**The work function and density of states near the Fermi level of some films with (101) faces**

The table lists the work function and density of states near the Fermi level of 12 films with (101) faces. All values were calculated with r2SCAN in GPAW. The crystal structures were relaxed with PBEsol before these calculations.

```
crystal,crystal structure,film,work function (eV),DOS within 0.2 eV of the Fermi level (states/eV per atom)
YScSb(101),–,"7 Å, Y at the surface",3.1,1.452
LuScSb(101),–,"7 Å, Lu at the surface",3.3,1.355
Zr2Ir(101),I4/mcm,10.6 Å,3.8,1.067
Sc2Sb(101),–,"7 Å, Sc at the surface",2.5,1.059
BaNi2As2(101),I4/mmm,11.6 Å,4.2,0.625
SrNi2Ge2(101),I4/mmm,11.5 Å,4.5,0.623
TaP4(101),P4/mmm,5.4 Å,4.7,0.377
TlCu2Se2(101),I4/mmm,7.3 Å,5.4,0.367
Al4CuPt(101),P4/mmm,6.7 Å,4.3,0.315
PtGe4(101),P4/nbm,7.6 Å,4.5,0.272
Pt2Si(101),I4/mmm,9.8 Å,5.0,0.271
AlCu(101),P4/mmm,10.7 Å,4.5,0.215
```

Crystals with a higher density of states near the Fermi level mostly have a smaller work function. This is a trend, not a strict rule. TlCu2Se2(101) and AlCu(101) go against this trend. The density of states near the Fermi level of TlCu2Se2(101) is higher (0.367 states/eV per atom against 0.215 states/eV per atom). But its work function is larger (5.4 eV against 4.5 eV). The 3 crystals that contain antimony have a mean work function of 3.0 eV. For the rest, the mean is 4.5 eV.